We ran r2SCAN calculations in VASP on 7 crystals of three elements, and what you see in the table are the resulting formation energy, Grüneisen parameter, longitudinal speed of sound and linear thermal expansion coefficient at 300 K.

| crystal | formation energy (eV/atom) | Grüneisen parameter at 300 K | longitudinal speed of sound (km/s) | linear thermal expansion at 300 K (×10⁻⁶/K) |
|---|---|---|---|---|
| Al3GaO6 (R3) | -3.0489 | 1.3 | 9.8 | 6 |
| TiSi3O8 (Pmmm) | -2.9540 | 1.3 | 11.1 | 5 |
| InNiBi (half-Heusler) | -0.0390 | 2.2 | 3.5 | 17 |
| GeSiC2 (P-4m2) | -0.0178 | 0.8 | 9.9 | 3 |
| Al3AsP2 (Imm2) | -0.7055 | 0.6 | 7.3 | 4 |
| Mg2TeSe (I-42d) | -1.2523 | 0.6 | 4.3 | 6 |
| ZrPdSi (Pnma) | -1.0503 | 1.9 | 6.3 | 8 |

Among these crystals, TiSi3O8 has the highest longitudinal speed of sound, 11.1 km/s, while InNiBi has the lowest, 3.5 km/s. Now compare linear thermal expansion coefficient at 300 K with longitudinal speed of sound: crystals with a larger linear thermal expansion coefficient at 300 K mostly have a lower longitudinal speed of sound.

Not every crystal fits, though. Al3GaO6 has a linear thermal expansion coefficient at 300 K of 6 ×10⁻⁶/K against 4 ×10⁻⁶/K for Al3AsP2, but its longitudinal speed of sound, at 9.8 km/s, is higher than the 7.3 km/s of Al3AsP2. Take the 3 crystals that contain silicon. Their mean longitudinal speed of sound is 9.1 km/s. For the remaining crystals it's 6.2 km/s.